Calculated values of volume per atom, minimum optical phonon frequency and maximum zone-centre phonon frequency without LO shift are tabulated for 11 crystals of space group P3m1. The method is PBEsol and the program VASP 6.6.1.

| crystal | volume per atom (Å³) | min. optical phonon at Γ (cm⁻¹) | max. phonon at Γ, no LO shift (cm⁻¹) |
|---|---|---|---|
| MgZnTeSe | 27.268 | 47 | 274 |
| CdHg3S4 | 25.358 | 23 | 288 |
| SiGePbC | 19.733 | 62 | 690 |
| ScIn2BN4 | 12.979 | -333 | 1125 |
| AlSbAs2 | 26.073 | 82 | 248 |
| GaBiAsP | 26.967 | 27 | 351 |
| YCuTe2 | 27.050 | 71 | 184 |
| Si5GeC6 | 10.601 | 120 | 920 |
| Zn5CdTe5S | 27.435 | 24 | 306 |
| TaSn2B | 20.316 | 71 | 457 |
| MgHgSe2 | 27.585 | 32 | 270 |

- The largest volume per atom belongs to MgHgSe2 (27.585 Å³) and the smallest to Si5GeC6 (10.601 Å³).
- Crystals with a higher maximum zone-centre phonon frequency without LO shift mostly have a smaller volume per atom.
- Compare Zn5CdTe5S with AlSbAs2: the maximum zone-centre phonon frequency without LO shift is 306 cm⁻¹ and 248 cm⁻¹ respectively, so Zn5CdTe5S has the higher maximum zone-centre phonon frequency without LO shift, yet its volume per atom is larger (27.435 Å³ against 26.073 Å³).
- Splitting the table, the 3 crystals that contain tellurium average 27.251 Å³ in volume per atom, while the others average 21.201 Å³.

Any negative number among the tabulated phonon frequencies represents an imaginary frequency. Hence the structure is not stable in this arrangement.